### Calculated change in volume per atom, distance to the site's neighbours and substitution energy of point defects in crystals that contain aluminium

For 9 point defects in crystals that contain aluminium, the table gives the change in volume per atom, distance to the site's neighbours and substitution energy as calculated with PET-OMat-S. The calculations were run in UPET 0.3.1.

| crystal | crystal structure | defect | change in volume (%) | mean distance to neighbours (Å) | substitution energy (eV) |
|---|---|---|---|---|---|
| AlP | zinc blende | Se-doped, cell of 32 atoms | 0.5 | 2.53 | -0.045 |
| Al3GaO6 | R3 | Sn-doped, cell of 40 atoms | 2.4 | 2.07 | 5.781 |
| Al2CS | R3m | As-doped, −2% biaxial strain in the (0001) plane, cell of 28 atoms | 1.8 | 2.36 | 0.325 |
| AlGa3As3P | Cm | Zn-doped, cell of 32 atoms | -0.1 | 2.44 | 0.776 |
| VAlFe2 | Heusler | Mn-doped, cell of 32 atoms | 0.3 | 2.47 | 0.214 |
| MnAlFe2 | Heusler | Co-doped, cell of 32 atoms | 0.0 | 2.46 | -0.249 |
| MgAlGaO4 | R3m | Ge-doped, cell of 28 atoms | 2.3 | 2.18 | 4.152 |
| Al2SbAs | P-4m2 | P-doped, cell of 32 atoms | -2.4 | 2.42 | -0.946 |
| Al2O3 | R-3c | Zr-doped, cell of 40 atoms | 2.6 | 2.09 | 1.418 |

Of the crystals in the table, Se-doped AlP has the largest distance to the site's neighbours, at 2.53 Å, and Sn-doped Al3GaO6 has the smallest, at 2.07 Å. In this table, a higher substitution energy mostly goes along with a smaller distance to the site's neighbours. This does not hold for Mn-doped VAlFe2 and P-doped Al2SbAs. Although Mn-doped VAlFe2 has the higher substitution energy of the two (0.214 eV against -0.946 eV), its distance to the site's neighbours is larger, at 2.47 Å against 2.42 Å. Each defect is treated as neutral, and its energy is taken with the pure elements as the source and destination of the exchanged atoms.